## Net spin moments per atom of crystals of space group R3

For 8 crystals of space group R3 I calculated the net spin moments per atom with PBE in SIESTA 5.4.2. The results are in the table that follows. Before these calculations, all structures had been relaxed with PBEsol. Mean atomic masses are taken from the formulas, not from the calculations.

```
crystal	mean atomic mass (u)	net moment per atom (μB)
MnBe3Au3Hg	109.18	0.0
CrSnBi2O6	68.47	0.3
Sc2FeBiO6	45.07	0.5
FeCoSb2O6	45.43	0.5
Mn3SO6	29.29	0.5
V3Al3As8	59.51	0.6
Ti2MnNiO6	30.54	0.7
Ti2MnCrO6	29.87	0.7
```

Crystals with a higher mean atomic mass tend to have a smaller net spin moment per atom, though not in every case. One exception is V3Al3As8: its mean atomic mass is higher than that of Sc2FeBiO6 (59.51 u against 45.07 u), yet its net spin moment per atom is larger (0.6 μB against 0.5 μB).